Calculated band gaps of crystals that contain iodine

For 6 crystals that contain iodine, the band gaps were calculated with optB86b-vdW in VASP and are given below. The structures used here come from an earlier relaxation with rVV10. The mean atomic mass is not a result of the calculations. It follows from the formula.

| crystal | structure | mean atomic mass (u) | band gap (eV) |
|---|---|---|---|
| CrI3 | R-3 | 108.2 | 0.96 |
| BaI2 | R-3m | 130.4 | 3.32 |
| CdI2 | R-3m | 122.1 | 2.11 |
| SiSI2 | C2/m | 78.5 | 0.00 |
| PbI2 | R-3m | 153.7 | 2.12 |
| SnI2 | R-3m | 124.2 | 1.66 |

Of all entries, the band gap is largest for BaI2, at 3.32 eV, and smallest for SiSI2, at 0.00 eV. A larger band gap mostly goes with a higher mean atomic mass. The trend does not hold for BaI2 compared with PbI2. With a band gap of 3.32 eV against 2.12 eV, BaI2 still has the lower mean atomic mass, 130.4 u against 153.7 u.